**A table of maximum zone-centre phonon frequency without LO shift, minimum optical phonon frequency and formation energy for crystals that contain palladium**

Below you will find 8 crystals that contain palladium, together with their maximum zone-centre phonon frequency without LO shift, minimum optical phonon frequency and formation energy. These numbers were calculated using SevenNet and SevenNet-l3i5.

```
crystal,structure,"max. phonon at Γ, no LO shift (cm⁻¹)",min. optical phonon at Γ (cm⁻¹),formation energy (eV/atom)
Ni3Pd,P2_1/m,257,101.7,0.023
Ni3Pd,P6_3/mmc,261,76.2,0.001
Cu5PdSn2,Pmm2,204,71.1,-0.107
InAg2AuPd,R3m,183,40.5,-0.098
Cd3HgPd3Sn,Pm,162,39.0,-0.272
CuPd2Sn3,R-3c,206,32.7,-0.347
CoPdSbAs,Pmm2,255,-33.6,-0.288
Mg3Au8Pd,P-4m2,215,-48.2,-0.254
```

The formation energy ranges from -0.347 eV/atom for CuPd2Sn3 up to 0.023 eV/atom for Ni3Pd (P2_1/m). As a rule, crystals with a higher formation energy also have a higher minimum optical phonon frequency, though there are exceptions. Not every pair follows this. The minimum optical phonon frequency of Mg3Au8Pd (-48.2 cm⁻¹) is lower than that of CuPd2Sn3 (32.7 cm⁻¹), even though Mg3Au8Pd has a higher formation energy, -0.254 eV/atom against -0.347 eV/atom. The 3 crystals that contain tin have a mean formation energy of -0.242 eV/atom, while the rest have a mean of -0.123 eV/atom.

If you spot a negative frequency among the phonons below, do not treat it as an ordinary number. It marks an imaginary frequency, which shows that this arrangement of atoms is not stable.